The table lists the mean nearest-neighbour distance, work function and surface energy of 11 films with (110) faces, calculated with r2SCAN in VASP.

\begin{tabular}{lrrrrr}
\hline
crystal & crystal structure & film & mean nearest-neighbour distance (Å) & work function (eV) & surface energy (J/m²) \\
\hline
WMo(110) & CsCl type & 13.3 Å & 2.6863 & 4.674 & 3.242 \\
ScAg(110) & CsCl type & 9.6 Å & 2.8626 & 3.667 & 1.250 \\
SrCd(110) & CsCl type & 16.9 Å & 3.4289 & 2.882 & 0.575 \\
YHg(110) & CsCl type & 7.8 Å & 3.1796 & 3.739 & 1.006 \\
ZrTi2CN2(110) & I4/mmm & 8.8 Å & 2.0841 & 2.871 & 1.206 \\
ZnO(110) & rock salt & 4.5 Å & 2.0855 & 4.913 & 1.935 \\
Ta2NbRu3(110) & P4/mmm & 8.6 Å & 2.6248 & 4.603 & 2.390 \\
LaC2(110) & I4/mmm & 11.0 Å & 1.7411 & 2.216 & 0.660 \\
AlNiCu(110) & I4mm & 10.3 Å & 2.4221 & 4.876 & 1.640 \\
CdAg(110) & CsCl type & 4.7 Å & 2.9010 & 4.085 & 0.743 \\
TiAlNi2(110) & Heusler & 4.1 Å & 2.3929 & 4.334 & 2.014 \\
\hline
\end{tabular}

Crystals with a larger work function tend to have a higher surface energy as well, though not without exceptions. One departure from this is found for ZnO(110) compared with WMo(110). The work function is larger for ZnO(110) (4.913 eV against 4.674 eV), but the surface energy is lower (1.935 J/m² against 3.242 J/m²). Values of the work function range from 2.216 eV for LaC2(110) to 4.913 eV for ZnO(110).